**Calculated formation energy and mean nearest-neighbour distance for crystals of space group Cm that contain oxygen**

We calculated the formation energy and mean nearest-neighbour distance of 17 crystals of space group Cm that contain oxygen with SevenNet-l3i5, using SevenNet. The results are shown in the table below. The mean atomic mass in the table comes from the formula of each crystal, not from the calculations.

| crystal | formation energy (eV/atom) | mean nearest-neighbour distance (Å) | mean atomic mass (u) |
|---|---|---|---|
| Mg2SiSnO6 | -2.2849 | 1.8480 | 29 |
| MgBe3O4 | -2.5933 | 1.6798 | 14 |
| ZnSiO3 | -1.9592 | 1.7551 | 28 |
| Ba2Sr2CaO5 | -2.6207 | 2.5263 | 57 |
| MgZn3O4 | -1.7410 | 1.9962 | 36 |
| Ta3NbO10 | -2.7593 | 1.9496 | 57 |
| MgZnSi2O6 | -2.3069 | 1.7753 | 24 |
| Zn2Al3GaO8 | -2.2569 | 1.9215 | 29 |
| LuGa2InO6 | -2.1489 | 1.9608 | 53 |
| MgCd7O8 | -1.2028 | 2.1547 | 59 |
| Ce2TaPO8 | -2.7582 | 1.9110 | 52 |
| HfSnSO3 | -2.0200 | 2.1310 | 63 |
| Mg2GeSnO6 | -1.9561 | 1.8879 | 34 |
| BaPb3S2O10 | -1.6592 | 1.8107 | 61 |
| ZrTiPb2O6 | -2.3679 | 2.0280 | 65 |
| CaZn3O4 | -1.7446 | 2.0245 | 38 |
| HfTi3O8 | -3.1608 | 1.9505 | 38 |

The crystal with the largest mean nearest-neighbour distance is Ba2Sr2CaO5 (2.5263 Å), and the one with the smallest mean nearest-neighbour distance is MgBe3O4 (1.6798 Å). Comparing any two crystals in the table, the one with the higher mean atomic mass will usually have the larger mean nearest-neighbour distance too. This is a general pattern rather than a rule without exceptions. One exception is given by BaPb3S2O10 and MgZn3O4, with values of mean atomic mass of 61 u and 36 u and values of mean nearest-neighbour distance of 1.8107 Å and 1.9962 Å. Here the crystal with the higher mean atomic mass, BaPb3S2O10, has the smaller mean nearest-neighbour distance.